**Computed shear modulus, minimum direct gap and longitudinal speed of sound for a set of crystals that contain gallium**

Using VASP at the PBEsol level, the shear modulus, minimum direct gap and longitudinal speed of sound were computed for 11 crystals that contain gallium, and the table below reports them.

| crystal | structure | shear modulus (GPa) | minimum direct gap (eV) | longitudinal speed of sound (km/s) |
|---|---|---|---|---|
| LuGaO3 | cubic perovskite | 104.3 | 3.77 | 6.160 |
| Sc2GaInO6 | P-3m1 | 44.2 | 2.12 | 6.700 |
| Sc2Ga2InN5 | C2/m | 113.8 | 1.98 | 7.445 |
| GaBPN | Pmn2_1 | 123.0 | 1.53 | 8.636 |
| YGaO3 | P3m1 | 43.3 | 1.39 | 5.295 |
| AlGa2Ag3S6 | P31c | 28.9 | 1.24 | 4.878 |
| GaIn2P3 | Imm2 | 37.6 | 0.81 | 5.136 |
| Al2GaBAs4 | Pmm2 | 47.7 | 0.66 | 5.732 |
| Ga5InAs6 | P31m | 38.8 | 0.19 | 4.702 |
| Ga4InSb4P | I-4 | 31.4 | 0.15 | 4.191 |
| AlGa2InSb4 | Pmm2 | 27.2 | 0.15 | 4.041 |

Among all entries, GaBPN shows the highest longitudinal speed of sound and AlGa2InSb4 the lowest longitudinal speed of sound, with values of 8.636 km/s and 4.041 km/s respectively. As a broad tendency, the crystals with a higher shear modulus are also the ones with a higher longitudinal speed of sound, though not in every case. One exception is LuGaO3 compared with Sc2GaInO6. Although the shear modulus of LuGaO3 is higher, at 104.3 GPa against 44.2 GPa, its longitudinal speed of sound of 6.160 km/s is lower than the 6.700 km/s of Sc2GaInO6.